Below are the net spin moment per atom and band gap of 10 crystals of three elements, as calculated using LDA+U in GPAW 26.7.0. Before these calculations, all structures had been relaxed using r2SCAN. The mean atomic mass is not a calculated result: it follows directly from the chemical formula.

```
crystal  structure  net moment per atom (μB)  band gap (eV)  mean atomic mass (u)
TiVO4       Pmc2_1                      0.17           1.23                 27.13
TiCu3O4       P2/m                      0.12           0.83                 37.81
KCoF3       P4/mmm                      0.00           1.94                 31.01
MgCoO2        R-3m                      0.75           1.85                 28.81
NbVO4      P-42_1m                      0.33           1.46                 34.64
NbVO4        I-4m2                      0.33           0.00                 34.64
MnSO4         Cmcm                      0.83           3.59                 25.17
BaCuO2        Pmma                      0.24           0.00                 58.22
CuSnO3         R-3                      0.20           0.00                 46.05
BaCoO3    P6_3/mmc                      0.20           0.00                 48.85
```

The 3 crystals that contain copper have a mean band gap of 0.28 eV, against 1.44 eV for the remainder. On the whole, crystals with a higher mean atomic mass have a smaller band gap. KCoF3 and TiVO4 are an exception: the mean atomic mass of KCoF3 is higher (31.01 u against 27.13 u), but its band gap of 1.94 eV is larger than that of TiVO4 (1.23 eV).